# Change in volume per atom and substitution energy computed for bromine-doped crystals

The change in volume per atom and substitution energy given here for 7 bromine-doped crystals are results of rev-vdW-DF2 calculations carried out with VASP 6.6.1.

```
crystal,crystal structure,defect,change in volume (%),substitution energy (eV)
Ge2As2Te5,P-3m1,"Br-doped, cell of 36 atoms",-0.15,-0.4
SbSeI,P2_1/c,"Br-doped, cell of 36 atoms",-0.67,-0.2
TaWS4,P-3m1,"Br-doped, cell of 36 atoms",0.79,0.0
GeSb2S4,R3m,"Br-doped, cell of 28 atoms",3.12,0.2
GaInSe2,P3m1,"Br-doped, cell of 32 atoms",0.36,0.3
Ga3InS4,P3m1,"Br-doped, cell of 32 atoms",1.19,0.8
WMoTe3S,P3m1,"Br-doped, cell of 24 atoms",2.07,0.9
```

A tendency is seen for the substitution energy to be higher in crystals whose change in volume per atom is larger. This does not hold for Br-doped GeSb2S4 and Br-doped Ga3InS4. The change in volume per atom of Br-doped GeSb2S4 is larger, 3.12 % against 1.19 %, while its substitution energy is lower, 0.2 eV against 0.8 eV.

With atoms exchanged with the pure elements as reference, the energies of the neutral defects are given.